Calculated maximum zone-centre phonon frequency without LO shift, shear modulus, longitudinal speed of sound and Poisson's ratio of crystals of space group Pc

Below are the maximum zone-centre phonon frequency without LO shift, shear modulus, longitudinal speed of sound and Poisson's ratio of 9 crystals of space group Pc. All values come from PET-OMat-S calculations run in UPET.

```
crystal     max. phonon at Γ, no LO shift (cm⁻¹)  shear modulus (GPa)  longitudinal speed of sound (km/s)  Poisson's ratio
Mg2SiGeN4                                  853.6                   95                                 8.7             0.25
HfWO4                                      754.9                   85                                 5.4             0.30
ZrVO4                                      701.9                   84                                 7.7             0.31
Mg2GeSnN4                                  691.1                   73                                 7.0             0.26
HfNbO4                                     684.6                   88                                 6.3             0.31
Zn2GeSnN4                                  682.8                   77                                 6.3             0.27
HfSnS4                                     343.1                   36                                 4.7             0.30
Li2AlGaTe4                                 326.6                   14                                 3.3             0.29
AlGaAg2Te4                                 303.1                   16                                 3.4             0.33
```

Crystals with a higher longitudinal speed of sound mostly have a higher maximum zone-centre phonon frequency without LO shift as well. Compare Mg2GeSnN4 and HfWO4: the longitudinal speed of sound is 7.0 km/s for Mg2GeSnN4 and 5.4 km/s for HfWO4, while the maximum zone-centre phonon frequency without LO shift is 691.1 cm⁻¹ and 754.9 cm⁻¹. So the crystal with the higher longitudinal speed of sound here has the lower maximum zone-centre phonon frequency without LO shift. Splitting the table gives a mean longitudinal speed of sound of 7.3 km/s for the 3 crystals that contain germanium and 5.1 km/s for all others. At 8.7 km/s, the longitudinal speed of sound of Mg2SiGeN4 is the highest in the table. The lowest is that of Li2AlGaTe4, at 3.3 km/s.